# Calculated density of states near the Fermi level and Fermi velocity for crystals that contain sulfur

The table lists density of states near the Fermi level and Fermi velocity for 6 crystals that contain sulfur, calculated with HSE06+D3(BJ) in VASP. The crystal structures had been relaxed with r2SCAN+D3(BJ) before these calculations.

| crystal | DOS within 0.2 eV of the Fermi level (states/eV per atom) | mean Fermi velocity (×10⁵ m/s) |
|---|---|---|
| AsS (wurtzite) | 0.70 | 4.4 |
| TaS2 (CdI2 type) | 0.39 | 6.7 |
| TaS2 (R-3m) | 0.38 | 6.8 |
| AsS (zinc blende) | 0.52 | 8.4 |
| AsS (NiAs type) | 0.38 | 10.8 |
| AsS (rock salt) | 0.55 | 13.2 |

Sorting the crystals by density of states near the Fermi level leaves the Fermi velocities without a clear trend.